## Density, band gap and longitudinal speed of sound for a set of crystals of four elements

The following table gathers calculated density, band gap and longitudinal speed of sound for 8 crystals of four elements. The calculations were performed in the unnamed plane-wave code at the PBEsol level.

| crystal | density (g/cm³) | band gap (eV) | longitudinal speed of sound (km/s) |
|---|---|---|---|
| Cs2Pb2I3Br3 (Cmmm) | 4.814 | 1.30 | 2.38 |
| Zn3CdSe2S2 (R3m) | 4.985 | 1.21 | 4.50 |
| ZnCu2SiSe4 (I-4) | 5.372 | 0.65 | 4.63 |
| BiSbAs2O8 (Pm) | 5.722 | 3.22 | 3.64 |
| MgCd2Hg3S6 (Cm) | 5.859 | 0.35 | 3.74 |
| V3WSi2C2 (P3m1) | 7.546 | 0.00 | 7.20 |
| NbAlCuAg (P4mm) | 8.084 | 0.00 | 5.43 |
| AlRuWC (P-6m2) | 11.107 | 0.00 | 5.97 |

There is a general tendency for the longitudinal speed of sound to be lower in those crystals whose band gap is larger. The tendency does not hold for Zn3CdSe2S2 and MgCd2Hg3S6. Although the band gap of Zn3CdSe2S2 is larger (1.21 eV as against 0.35 eV), its longitudinal speed of sound of 4.50 km/s is higher than the 3.74 km/s of MgCd2Hg3S6.